Table of band gap, ionisation energy and mean nearest-neighbour distance for films with (110) faces

r2SCAN+rVV10 calculations in the unnamed code give the band gap, ionisation energy and mean nearest-neighbour distance of the 12 films with (110) faces listed here.

```
crystal,crystal structure,film,band gap (eV),ionisation energy (eV),mean nearest-neighbour distance (Å)
PbS(110),rock salt,10.4 Å,0.2,4.4,2.85
LaNiBi(110),half-Heusler,9.4 Å,0.5,3.4,2.63
HgZnTe2(110),I-42d,13.4 Å,1.2,5.2,2.65
AlWO4(110),C2/m,4.8 Å,1.3,5.2,1.83
Cs2PtBr4F2(110),–,"8 Å, F at the surface",1.9,6.1,2.47
MgZnTe2(110),I-42d,20.0 Å,2.6,5.8,2.66
LuVO4(110),I4_1/amd,10.0 Å,3.0,7.9,1.79
TiO2(110),Pbcn,7.0 Å,3.3,7.8,1.82
SiGeO4(110),I4_1md,6.5 Å,3.8,8.9,1.75
MgSiO3(110),Cmcm,5.2 Å,4.3,7.1,1.75
Cs3AlF6(110),Fm-3m,13.0 Å,5.9,6.8,2.14
CaF2(110),fluorite,15.1 Å,6.5,7.1,2.31
```

At 8.9 eV, the ionisation energy of SiGeO4(110) is the highest in the table. At 3.4 eV, that of LaNiBi(110) is the lowest. As a rule, where the mean nearest-neighbour distance is larger, the ionisation energy is lower. Compare Cs2PtBr4F2(110) with AlWO4(110): mean nearest-neighbour distance 2.47 Å against 1.83 Å, ionisation energy 6.1 eV against 5.2 eV. The mean nearest-neighbour distance of Cs2PtBr4F2(110) is larger, and still its ionisation energy is higher. Averaged over the 5 crystals that contain oxygen, the ionisation energy is 7.4 eV, against 5.5 eV for the others.